This record gives calculated minimum direct gap and mean nearest-neighbour distance for 7 crystals that contain boron. The calculations were run in the unnamed plane-wave code with rVV10.

```
crystal         minimum direct gap (eV)  mean nearest-neighbour distance (Å)
BN (R3m)                          4.651                                 1.45
AlBN2 (Amm2)                      2.577                                 1.56
AlB2As3 (Amm2)                    0.836                                 2.03
B2AsN (Amm2)                      0.784                                 1.62
ScB2N3 (Amm2)                     0.745                                 1.55
InB2PN2 (Amm2)                    0.538                                 1.62
InB3N4 (Imm2)                     0.422                                 1.53
```

Sorting the entries by mean nearest-neighbour distance did not bring any order into the minimum direct gap. The minimum direct gap was largest for BN (4.651 eV) and smallest for InB3N4 (0.422 eV). AlBN2 and ScB2N3 had nearly the same mean nearest-neighbour distance (1.56 Å and 1.55 Å) but clearly different minimum direct gap: 2.577 eV against 0.745 eV.